UPET calculations at the PET-OMAD-S level provide the mean nearest-neighbour distance and surface energy listed here for 9 films with (010) faces.

| crystal | crystal structure | film | mean nearest-neighbour distance (Å) | surface energy (J/m²) |
|---|---|---|---|---|
| SiGeO4(010) | Cmmm | 9.2 Å | 1.80 | 1.198 |
| YSc3InN5(010) | Imm2 | 9.2 Å | 2.22 | 1.086 |
| HfTiS4(010) | Pc | 18.6 Å | 2.40 | 0.982 |
| ZnBeHgTe3(010) | Cm | 4.3 Å | 2.46 | 0.248 |
| Rb2Pd3Se4(010) | Fddd | 11.1 Å | 2.64 | 0.691 |
| TiMo2(010) | Fmmm | 6.9 Å | 2.66 | 2.586 |
| NbW2Mo(010) | Imm2 | 6.8 Å | 2.69 | 3.129 |
| Sc2GeTe3Se(010) | Imm2 | 14.5 Å | 2.72 | 0.325 |
| TaNbSb2(010) | Imm2 | 5.6 Å | 2.80 | 1.763 |

- The largest mean nearest-neighbour distance in the table belongs to TaNbSb2(010) (2.80 Å), the smallest to SiGeO4(010) (1.80 Å).
- Across the table, knowing the mean nearest-neighbour distance of a crystal says little about its surface energy.
- NbW2Mo(010) and Sc2GeTe3Se(010) have nearly the same mean nearest-neighbour distance (2.69 Å and 2.72 Å) but clearly different surface energy, 3.129 J/m² against 0.325 J/m².